For 15 crystals of space group P3m1 that contain nitrogen, the elastic constant C44 and Poisson's ratio were determined by calculation. The method was PET-OMat-S and the code was UPET.

```json
[
  {"crystal": "VCrMo4N6", "C44 (GPa)": 264.9, "Poisson's ratio": 0.229},
  {"crystal": "CrMoCN", "C44 (GPa)": 239.7, "Poisson's ratio": 0.234},
  {"crystal": "HfTi2W3N6", "C44 (GPa)": 207.3, "Poisson's ratio": 0.250},
  {"crystal": "B3PN2", "C44 (GPa)": 201.2, "Poisson's ratio": 0.191},
  {"crystal": "HfMoN2", "C44 (GPa)": 172.5, "Poisson's ratio": 0.271},
  {"crystal": "ZrTi3Nb2N6", "C44 (GPa)": 167.8, "Poisson's ratio": 0.290},
  {"crystal": "HfWCN", "C44 (GPa)": 150.3, "Poisson's ratio": 0.233},
  {"crystal": "YScInN3", "C44 (GPa)": 75.5, "Poisson's ratio": 0.262},
  {"crystal": "Ga6PN5", "C44 (GPa)": 73.8, "Poisson's ratio": 0.248},
  {"crystal": "ScAlN2", "C44 (GPa)": 63.4, "Poisson's ratio": 0.326},
  {"crystal": "Al4GaIn7N12", "C44 (GPa)": 59.2, "Poisson's ratio": 0.285},
  {"crystal": "Ga2InAsN2", "C44 (GPa)": 34.4, "Poisson's ratio": 0.315},
  {"crystal": "AlWCN", "C44 (GPa)": 30.6, "Poisson's ratio": 0.371},
  {"crystal": "Cu2NCl", "C44 (GPa)": 12.4, "Poisson's ratio": 0.342},
  {"crystal": "VPbAsN", "C44 (GPa)": 1.3, "Poisson's ratio": 0.442}
]
```

On the whole, the data show an inverse tendency, with a lower Poisson's ratio mostly found alongside a higher elastic constant C44. One exception is HfTi2W3N6 relative to HfWCN. The elastic constant C44 is 207.3 GPa for HfTi2W3N6 and 150.3 GPa for HfWCN, but the Poisson's ratio of HfTi2W3N6, 0.250, is higher than the 0.233 of HfWCN. VPbAsN shows the highest Poisson's ratio of the set (0.442). At the other end lies B3PN2, with 0.191.